The following table holds results for 11 crystals that contain selenium, namely their density, mean nearest-neighbour distance, effective hole mass and effective electron mass. These were computed with LAK in VASP.

| crystal | structure | density (g/cm³) | mean nearest-neighbour distance (Å) | hole mass (mₑ) | electron mass (mₑ) |
|---|---|---|---|---|---|
| Pb4TeSe2S | I4/mmm | 7.4 | 3.0930 | 0.16 | 0.18 |
| Zn2TeSe | R3m | 5.2 | 2.5453 | 0.26 | 0.14 |
| CdSe | wurtzite | 5.2 | 2.7049 | 0.32 | 0.11 |
| MgZn3Se4 | Pmm2 | 4.5 | 2.5026 | 0.38 | 0.17 |
| InAgSeS | I2_12_12_1 | 5.0 | 2.5710 | 0.41 | 0.14 |
| Zn2SeS | P3m1 | 4.6 | 2.3979 | 0.42 | 0.19 |
| Zn3CdSeS3 | Amm2 | 4.4 | 2.4211 | 0.46 | 0.19 |
| CsLuSe2 | R-3m | 6.0 | 3.0571 | 0.48 | 0.45 |
| GaAgSeS | I2_12_12_1 | 4.9 | 2.4283 | 0.55 | 0.17 |
| BiPSe4 | Cmcm | 4.7 | 2.2987 | 0.98 | 0.77 |
| CsPt2Se3 | R-3m | 7.0 | 2.6871 | 1.19 | 0.41 |

In this table, a larger effective hole mass mostly goes along with a larger effective electron mass. Pb4TeSe2S and InAgSeS are one counterexample. The effective hole mass of InAgSeS (0.41 mₑ) is larger than that of Pb4TeSe2S (0.16 mₑ), but the effective electron mass of InAgSeS (0.14 mₑ) is smaller than that of Pb4TeSe2S (0.18 mₑ). Looking at the effective hole mass column, CsPt2Se3 comes out on top with 1.19 mₑ and Pb4TeSe2S at the bottom with 0.16 mₑ.